**Results for crystals that contain gallium: formation energy and volume per atom**

Using MACE and MACE-MPA-0, we obtained the formation energy and volume per atom of 8 crystals that contain gallium, listed in the table that follows.

```
crystal        structure  formation energy (eV/atom)  volume per atom (Å³)
Al2GaBN4              Cm                      -0.809                   9.8
Ga4InP5              R3m                      -0.369                  22.0
Al3GaIn2As6           Cm                      -0.365                  25.3
Ga2In4SbAs2P3         Cm                      -0.231                  26.9
GaInN2            Pmc2_1                      -0.227                  13.7
Ga3In5Au4          P-43m                      -0.220                  23.2
Ga2B3P3N2             Cm                      -0.176                  12.6
AlGa2SbAs2N2        P3m1                      -0.126                  17.8
```

The volume per atom ranges from 9.8 Å³ for Al2GaBN4 to 26.9 Å³ for Ga2In4SbAs2P3. Comparing the formation energy with the volume per atom, no clear trend emerges across these crystals. Not all of these crystals are necessarily accessible in practice, since calculations of this kind cannot show whether they can be made, and some exist only on paper.